Calculated mean nearest-neighbour distance, density of states near the Fermi level and work function for films that contain germanium

Here are the mean nearest-neighbour distance, density of states near the Fermi level and work function I got for 7 films that contain germanium. All values were calculated in CP2K 2026.2 with PBE+D3.

| crystal | crystal structure | film | mean nearest-neighbour distance (Å) | DOS within 0.2 eV of the Fermi level (states/eV per atom) | work function (eV) |
|---|---|---|---|---|---|
| Ge2SnPb(11-20) | P3m1 | 6.7 Å | 2.761 | 0.43 | 4.693 |
| Sr5Si5Ge3Sn2(11-20) | – | 11 Å, Sn at the surface | 2.734 | 0.43 | 3.377 |
| Sr5Si5Ge3Pb2(11-20) | – | 11 Å, Pb at the surface | 2.730 | 0.43 | 3.223 |
| Sr5Zn2Si5Ge3(11-20) | – | 11 Å, Zn at the surface | 2.702 | 0.42 | 3.427 |
| Ge5Pb(001) | C2/m | 9.8 Å | 2.559 | 0.31 | 4.166 |
| Si2Ge3C(100) | Imm2 | 7.2 Å | 2.172 | 0.21 | 4.769 |
| Si2GeSnC2(11-20) | P3m1 | 5.3 Å | 1.976 | 0.28 | 4.351 |

The 3 crystals that contain strontium had a mean density of states near the Fermi level of 0.43 states/eV per atom, against 0.31 states/eV per atom for the rest. Crystals with a higher density of states near the Fermi level mostly had a larger mean nearest-neighbour distance as well. This did not hold for Si2GeSnC2(11-20) compared with Si2Ge3C(100). With a higher density of states near the Fermi level of 0.28 states/eV per atom against 0.21 states/eV per atom, Si2GeSnC2(11-20) still had a smaller mean nearest-neighbour distance, 1.976 Å against 2.172 Å.